### Calculated defect formation energy, maximum shift of a host atom and outward shift of the neighbours of point defects in crystals that contain cobalt

The table lists the defect formation energy, maximum shift of a host atom and outward shift of the neighbours of 12 point defects in crystals that contain cobalt, as calculated with PBE in the unnamed code.

| crystal | crystal structure | defect | defect formation energy (eV) | max. shift of a host atom (Å) | mean outward shift of neighbours (Å) |
|---|---|---|---|---|---|
| Co2PtSi6 | Immm | Co vacancy, cell of 35 atoms | 2.81 | 0.13 | −0.1 |
| FeCo | R-3m | Fe vacancy, cell of 31 atoms | 1.61 | 0.06 | −0.1 |
| TiCoPd3Si10 | R3m | Si vacancy (site 5 of 10), cell of 44 atoms | 2.00 | 0.20 | 0.0 |
| Co2Ni3PtSi6 | Pm | Ni vacancy (site 2 of 3), cell of 23 atoms | 1.75 | 0.06 | 0.0 |
| MnCo2Ni | Pmm2 | Ni-on-Co antisite (next to 6 Co, 4 Mn and 2 Ni), cell of 32 atoms | −0.21 | 0.02 | 0.0 |
| CoNiGe2 | Pmn2_1 | Ni-on-Co antisite, cell of 32 atoms | −0.24 | 0.11 | 0.0 |
| Co4NiSi10 | C2/m | Ni-on-Co antisite (site 2 of 2), cell of 30 atoms | 0.11 | 0.03 | 0.0 |
| FeCoNiPt | P4/mmm | Pt-on-Fe antisite, cell of 32 atoms | 0.41 | 0.08 | 0.0 |
| Co3Ni3P4 | Pmm2 | P vacancy (next to 4 Co and 3 Ni), cell of 29 atoms | 1.90 | 0.24 | 0.1 |
| LaCoO3 | R-3c | Co vacancy, cell of 39 atoms | 1.73 | 0.21 | 0.1 |
| Al6CoNi3Ru2 | Cmmm | Al-on-Ni antisite (8-fold site), cell of 36 atoms | 1.42 | 0.12 | 0.1 |
| MgCo2O4 | spinel | Co vacancy, cell of 27 atoms | 2.99 | 0.30 | 0.2 |

The maximum shift of a host atom ranges from 0.02 Å for the Ni-on-Co antisite in MnCo2Ni to 0.30 Å for the Co vacancy in MgCo2O4. As a general tendency, the defect formation energy is higher where the maximum shift of a host atom is larger. The tendency does not hold for every pair. For the Al-on-Ni antisite in Al6CoNi3Ru2, the maximum shift of a host atom is larger than for the Ni vacancy in Co2Ni3PtSi6 (0.12 Å and 0.06 Å), but the defect formation energy is lower (1.42 eV and 1.75 eV). Among the crystals listed, 7 contain nickel. Their mean maximum shift of a host atom is 0.09 Å, compared with 0.18 Å for the rest. The energies listed are those of neutral defects, with the pure elements as the reservoir for exchanged atoms.